Using MACE-MPA-0 in MACE, we calculated the volume per atom, elastic constant C11 and elastic constant C13 of 11 crystals of three elements, and the results are collected in the table below.

```
crystal	volume per atom (Å³)	C11 (GPa)	C13 (GPa)
Ag2AuSn (P-6m2)	20.233	78	55.21
GaBiN2 (R-3m)	13.389	128	97.36
TiVC2 (P4/mmm)	9.484	570	133.82
Hf4WC5 (R-3m)	12.052	564	193.26
Ti4NiIr5 (P4/mmm)	14.662	164	152.18
GaInPt4 (P-6m2)	16.277	245	124.68
HfSiC2 (P3m1)	13.205	257	100.18
Cd6SeS5 (P-3m1)	21.320	107	49.51
Zr5Al2C3 (R-3m)	16.483	283	86.09
Cu2AgRu (I-4m2)	14.062	143	118.77
Ca2Zn5Ni5 (P-3m1)	15.432	134	55.16
```

A higher elastic constant C13 tends to go with a smaller volume per atom in this table. One pair that breaks the pattern is Ti4NiIr5 and HfSiC2. Although Ti4NiIr5 has a higher elastic constant C13 (152.18 GPa, compared with 100.18 GPa for HfSiC2), its volume per atom is larger (14.662 Å³, compared with 13.205 Å³).